The net spin moment per atom, degree of spin polarisation near the Fermi level and density of states near the Fermi level of 16 crystals that contain indium were calculated with PBEsol. The program was FLEUR MaX-R8.1. The results are in the table.

```
crystal	net moment per atom (μB)	degree of spin polarisation (%)	DOS within 0.2 eV of the Fermi level (states/eV per atom)
Gd3InN (Pm-3m)	4.3	31.6	0.5
Nd3InN (Pm-3m)	2.1	89.0	5.8
TbInAs (P-6m2)	1.9	90.1	5.2
Mn2GaInNi4 (R-3m)	1.0	28.4	0.7
GdIn5Rh (P4/mmm)	1.0	28.4	0.4
SmIn5Rh (P4/mmm)	0.8	80.6	1.7
CrIn2FeCu4 (R-3m)	0.8	34.0	0.5
MnInGe (P4/nmm)	0.7	10.6	0.6
Mn3In2Re3C2 (Pmmm)	0.7	0.4	0.8
DyIn5Rh (P4/mmm)	0.7	88.3	2.4
InCo4Bi (P-6m2)	0.6	62.0	1.7
In2CoNi2 (P3m1)	0.3	55.6	1.2
InCoO3 (cubic perovskite)	0.3	71.0	0.7
In2CoAu4Sn (Pmm2)	0.2	59.2	0.8
InCoAu2Sn2 (Immm)	0.2	41.9	0.7
Mn4AlInB4 (Cmmm)	0.1	13.3	0.7
```

Of all the crystals, TbInAs has the highest degree of spin polarisation near the Fermi level. It is 90.1 %. At the other end stands Mn3In2Re3C2, with 0.4 %. The degree of spin polarisation near the Fermi level and the density of states near the Fermi level mostly rise together. A crystal with a higher degree of spin polarisation near the Fermi level usually has a higher density of states near the Fermi level.

The trend has exceptions. One is CrIn2FeCu4. Its degree of spin polarisation near the Fermi level is 34.0 %, above the 0.4 % of Mn3In2Re3C2. But its density of states near the Fermi level, 0.5 states/eV per atom, is lower than the 0.8 states/eV per atom of Mn3In2Re3C2. A similar degree of spin polarisation near the Fermi level does not mean a similar density of states near the Fermi level. Nd3InN and DyIn5Rh show this. Their degree of spin polarisation near the Fermi level values are 89.0 % and 88.3 %. Their density of states near the Fermi level values are 5.8 states/eV per atom and 2.4 states/eV per atom. 4 crystals in the table contain manganese. Their mean degree of spin polarisation near the Fermi level is 13.2 %. The other crystals have a mean degree of spin polarisation near the Fermi level of 61.0 %.